Calculated here with PBEsol in the unnamed code: effective hole mass and Young's modulus of 12 crystals that contain silicon, one row per crystal. Unlike the other columns, the mean atomic mass was not obtained from the calculations. It follows from the formula.

| crystal | structure | hole mass (mₑ) | mean atomic mass (u) | Young's modulus (GPa) |
|---|---|---|---|---|
| SiGe3Sn4O16 | Immm | 1.355 | 40.70 | 282.82 |
| Mg2TiSiO6 | R3 | 1.704 | 22.06 | 255.91 |
| HfNiSi | half-Heusler | 0.723 | 88.42 | 236.60 |
| ZrSiC2 | P6_3mc | 0.203 | 35.83 | 122.30 |
| Si3P4 | P31c | 1.408 | 29.74 | 87.04 |
| Cu2HgSiSeS3 | Cm | 0.279 | 66.36 | 77.13 |
| MgZnSiS4 | Imma | 1.038 | 35.14 | 73.18 |
| Zr2Si3GeO12 | P2 | 2.577 | 29.52 | 64.59 |
| Sr3Si2Sb4 | C2/c | 0.276 | 89.56 | 54.95 |
| Li2ZnSiSe2S2 | C2 | 1.102 | 41.18 | 49.89 |
| Li2HgSiSe4 | Aem2 | 0.893 | 69.80 | 35.09 |
| SnSiO4 | C2 | 2.176 | 35.13 | 32.34 |

For this set, mean atomic mass shows no obvious dependence on Young's modulus.